**Table of shear modulus, longitudinal speed of sound and Poisson's ratio for crystals that contain aluminium**

The table lists the shear modulus, longitudinal speed of sound and Poisson's ratio of 17 crystals that contain aluminium. All values were calculated with SevenNet-l3i5+D3(BJ) in SevenNet.

```
crystal	shear modulus (GPa)	longitudinal speed of sound (km/s)	Poisson's ratio
Sc4AlN5 (C2/m)	138.72	9.6	0.232
Al2GaB3N6 (Cm)	83.10	8.5	0.281
Sc3AlInN5 (Cm)	117.81	8.4	0.262
Mg4Al6SO12 (I-43m)	39.94	7.7	0.320
Al2PO5 (P-1)	60.55	7.4	0.268
KZr2AlO6 (Pmmm)	36.42	7.1	0.387
AlGaIn2O6 (P-3m1)	77.33	6.8	0.311
YAlN2 (P3m1)	40.56	6.8	0.366
AlGaCu2O4 (P2/m)	62.60	6.6	0.331
AlInCu2O4 (Imm2)	52.44	6.3	0.350
Sc2AlGaS6 (Cm)	28.83	5.8	0.313
RbHf2AlS4O2 (Cmmm)	43.17	5.4	0.297
AlGaBi2O6 (R3)	68.32	5.0	0.280
AlIn3P2O10 (P1)	39.28	4.9	0.249
Zn2AlAgS2O2 (Fmm2)	21.94	4.8	0.376
AlGaAg2S4 (I-4)	14.19	4.5	0.405
Al5GaIn2Sb4As4 (P1)	13.76	4.0	0.386
```

A higher longitudinal speed of sound tended to go with a higher shear modulus in this table. KZr2AlO6 and AlGaBi2O6 did not fit this. The longitudinal speed of sound of KZr2AlO6 was higher (7.1 km/s against 5.0 km/s), but its shear modulus, 36.42 GPa, was lower than the 68.32 GPa of AlGaBi2O6. Averaged over the 4 crystals that contain nitrogen, the longitudinal speed of sound was 8.3 km/s. For the remaining crystals the mean was 5.9 km/s. The longitudinal speed of sound ranged from 4.0 km/s for Al5GaIn2Sb4As4 to 9.6 km/s for Sc4AlN5.